# Work function, surface energy and density of states near the Fermi level across films that contain boron

This table brings together 10 films that contain boron and reports their work function, surface energy and density of states near the Fermi level, which we compute with PBEsol in VASP 6.6.1.

| crystal | crystal structure | film | work function (eV) | surface energy (J/m²) | DOS within 0.2 eV of the Fermi level (states/eV per atom) |
|---|---|---|---|---|---|
| Li2Pt3B(001) | P4_332 | 5.1 Å | 4.4 | 1.73 | 0.32 |
| Ga2BSb2As(100) | Imm2 | 5.9 Å | 4.7 | 0.58 | 0.25 |
| La3Ni2B2N3(100) | I4/mmm | 7.4 Å | 2.7 | 1.59 | 0.47 |
| MnCoB4(110) | Pmm2 | 7.1 Å | 5.2 | 2.66 | 0.43 |
| CoWB(001) | Pnma | 6.6 Å | 4.3 | 4.31 | 0.89 |
| Ta2BP(11-20) | R-3m | 8.3 Å | 4.5 | 2.75 | 0.56 |
| AlB2AsP2(11-20) | P3m1 | 10.0 Å | 4.6 | 0.71 | 0.13 |
| Fe4B3(001) | C2/c | 11.1 Å | 4.6 | 3.80 | 0.68 |
| ZnAlIr4B4(110) | C2/m | 11.3 Å | 5.0 | 2.68 | 0.49 |
| HfVB2(100) | Pmn2_1 | 9.2 Å | 3.9 | 3.41 | 0.57 |

Crystals with a higher density of states near the Fermi level tend to have a higher surface energy as well. Compare Ga2BSb2As(100) with AlB2AsP2(11-20): the density of states near the Fermi level of Ga2BSb2As(100), 0.25 states/eV per atom, exceeds that of AlB2AsP2(11-20), 0.13 states/eV per atom, yet the surface energy of Ga2BSb2As(100), 0.58 J/m², is lower than the 0.71 J/m² of AlB2AsP2(11-20). CoWB(001) has the highest density of states near the Fermi level in the table, 0.89 states/eV per atom, and AlB2AsP2(11-20) the lowest, 0.13 states/eV per atom.